In this round I calculated density of states near the Fermi level and formation energy for 12 crystals that contain aluminium using SIESTA 5.4.2 with PBEsol, and I list the values here.

\begin{tabular}{lrrr}
\hline
crystal & structure & DOS within 0.2 eV of the Fermi level (states/eV per atom) & formation energy (eV/atom) \\
\hline
ZnAl2SiO6 & P4/mmm & 0.15 & -1.52 \\
BaLaAl2Ge2 & Pmm2 & 0.38 & -0.61 \\
Al4GaCo5 & P4/mmm & 0.50 & -0.53 \\
Al2NiCuPt & P3m1 & 0.44 & -0.47 \\
Al2NiCu & P4/mmm & 0.22 & -0.46 \\
LuYAl6 & P4/mmm & 0.33 & -0.45 \\
Al3NiCuRu3 & Amm2 & 0.91 & -0.39 \\
Al3WN2 & Imm2 & 0.44 & -0.38 \\
BaAl4 & I4/mmm & 0.27 & -0.29 \\
Al2Cu & I4/mmm & 0.34 & -0.09 \\
Mg2Al5 & C2/m & 0.43 & 0.02 \\
Al5Tl2 & C2/m & 0.39 & 0.14 \\
\hline
\end{tabular}

Knowing the density of states near the Fermi level of a crystal here tells me little about its formation energy.

Some of these crystals exist only on paper, and calculations of this kind cannot show whether each of them can be made.